This table collects our PBE results for the electron affinity, band gap and mean nearest-neighbour distance of 16 films with (100) faces that contain oxygen. We run all calculations in VASP.

| crystal | crystal structure | film | electron affinity (eV) | band gap (eV) | mean nearest-neighbour distance (Å) |
|---|---|---|---|---|---|
| Sr4Bi2O(100) | I4/mmm | 10.1 Å | 2.6 | 0.2 | 2.89 |
| Na2La2Sb2O(100) | Imm2 | 9.4 Å | 2.8 | 0.4 | 2.69 |
| LaCuTeO(100) | P4/nmm | 8.4 Å | 2.0 | 1.2 | 2.42 |
| KLaPdO3(100) | C2/m | 13.0 Å | 2.5 | 0.3 | 2.24 |
| BaSrZrHfO6(100) | I-4 | 8.8 Å | 2.2 | 3.5 | 2.14 |
| ScInO3(100) | C2/m | 17.5 Å | 4.1 | 2.0 | 2.07 |
| ZrO2(100) | – | 9 Å, Zr at the surface | 2.2 | 2.9 | 2.07 |
| TiSnO4(100) | Cmmm | 10.0 Å | 6.5 | 1.0 | 1.96 |
| ZrTiO4(100) | C2/m | 5.2 Å | 3.2 | 2.9 | 1.92 |
| HfTiO4(100) | I-4m2 | 3.9 Å | 3.6 | 3.6 | 1.90 |
| MgGeO3(100) | C2/m | 11.6 Å | 5.1 | 1.7 | 1.88 |
| NbAlO4(100) | C2/m | 11.7 Å | 4.3 | 3.3 | 1.87 |
| ZrHfTi2O8(100) | I-4m2 | 6.8 Å | 4.0 | 3.1 | 1.87 |
| SiGeO4(100) | Cmmm | 15.3 Å | 5.4 | 2.5 | 1.80 |
| SiO2(100) | Pna2_1 | 5.1 Å | 2.8 | 5.6 | 1.63 |
| BeO(100) | P4_2/mnm | 11.6 Å | 1.1 | 5.7 | 1.59 |

In most cases, a larger band gap goes with a smaller mean nearest-neighbour distance. BaSrZrHfO6(100) and MgGeO3(100) go against this tendency: BaSrZrHfO6(100) has the larger band gap (3.5 eV against 1.7 eV), yet its mean nearest-neighbour distance is larger, 2.14 Å against 1.88 Å. We split the table into the 3 crystals that contain lanthanum and the others. The mean band gap is 0.6 eV for the first group and 2.9 eV for the second.